### Minimum direct gap and mean nearest-neighbour distance of films that contain zinc

Listed: minimum direct gap and mean nearest-neighbour distance of 15 films that contain zinc, computed with HSE06 in the unnamed code.

```
crystal            crystal structure    film  minimum direct gap (eV)  mean nearest-neighbour distance (Å)
ZnMoO4(001)                     P2/c   9.7 Å                      4.8                                 1.78
ZnSiO3(11-20)                    R-3   7.1 Å                      4.7                                 1.75
TiZnO3(10-11)                    R-3  16.7 Å                      4.7                                 1.87
ZnSe(11-20)                      R3m   4.0 Å                      3.6                                 2.38
ZnGeO3(100)                     Pnma   7.6 Å                      3.3                                 1.86
Mg2ZnCd2S5(100)                 Imm2   8.0 Å                      3.3                                 2.40
Zn2Cd2SeS3(11-20)                R3m   6.0 Å                      2.8                                 2.38
ZnCd4Te4Se(100)                I-4m2   4.5 Å                      2.6                                 2.66
Zn4CdTe4Se(100)                 Imm2   6.4 Å                      2.6                                 2.56
ZnCd2Hg2S5(010)                   Cm   6.1 Å                      2.3                                 2.42
ZnInAsSe(11-20)                  R3m   8.3 Å                      2.0                                 2.49
Sr2ZnBiP(010)                 P2_1/m   4.5 Å                      1.7                                 2.56
MgZn2P2(11-20)                 P-3m1   7.8 Å                      1.6                                 2.44
ZnInAsTe(11-20)                  R3m   6.4 Å                      1.4                                 2.54
ZnTe(11-20)                   P6_422  11.4 Å                      1.2                                 2.63
```

Of all entries, ZnCd4Te4Se(100) has the largest mean nearest-neighbour distance (2.66 Å) and ZnSiO3(11-20) the smallest (1.75 Å). A tendency is seen: as the mean nearest-neighbour distance rises, the minimum direct gap mostly falls. Compare ZnCd4Te4Se(100) (mean nearest-neighbour distance 2.66 Å, minimum direct gap 2.6 eV) with MgZn2P2(11-20) (mean nearest-neighbour distance 2.44 Å, minimum direct gap 1.6 eV). ZnCd4Te4Se(100) has the larger mean nearest-neighbour distance, yet the larger minimum direct gap.